For 17 crystals that contain tin we have calculated the volume per atom and density with PET-OMat-S+D3(BJ), using UPET, and the results are collected in the following table. The mean atomic mass in the table is not a result of the calculations. It follows directly from the formula.

| crystal | structure | mean atomic mass (u) | volume per atom (Å³) | density (g/cm³) |
|---|---|---|---|---|
| Hf2Sn2Se5S3 | Cm | 90.5 | 24.11 | 6.2 |
| GeSn2Se6 | C2/m | 87.1 | 24.26 | 6.0 |
| Cs6ZnSnS6 | Cm | 83.9 | 36.06 | 3.9 |
| SiSn | P-6m2 | 73.4 | 27.01 | 4.5 |
| Mg2SnBr6 | C2/m | 71.9 | 28.88 | 4.1 |
| Hf3SnO8 | Immm | 65.2 | 12.53 | 8.6 |
| TiSnSe2S2 | P3m1 | 64.8 | 22.17 | 4.9 |
| CdCu2SnS4 | I-42m | 60.8 | 20.83 | 4.8 |
| HfGeSn4N8 | Pm | 59.9 | 15.90 | 6.2 |
| ZnSnS3 | P3m1 | 56.1 | 22.33 | 4.2 |
| CdSnO3 | Pnma | 55.8 | 12.44 | 7.5 |
| ZnSnN2 | R3m | 53.0 | 13.68 | 6.4 |
| SrSnO3 | Pnma | 50.9 | 13.51 | 6.3 |
| Li2WSnO6 | R3 | 41.2 | 10.60 | 6.5 |
| Si2GeSn2CN8 | Pm | 35.0 | 11.84 | 4.9 |
| Si6Ge3Sn3N16 | P1 | 34.5 | 12.35 | 4.6 |
| SiGeSn2C2N8 | Pm | 33.9 | 11.15 | 5.0 |

The volume per atom tends to follow the mean atomic mass. Crystals whose mean atomic mass is higher mostly show a larger volume per atom, though not in every case. Hf3SnO8 is an exception: its mean atomic mass is higher than that of ZnSnS3 (65.2 u against 56.1 u), yet its volume per atom is smaller, 12.53 Å³ against 22.33 Å³. Among the 5 crystals that contain sulfur, the mean volume per atom is 25.10 Å³. The remaining crystals have a mean of 16.18 Å³.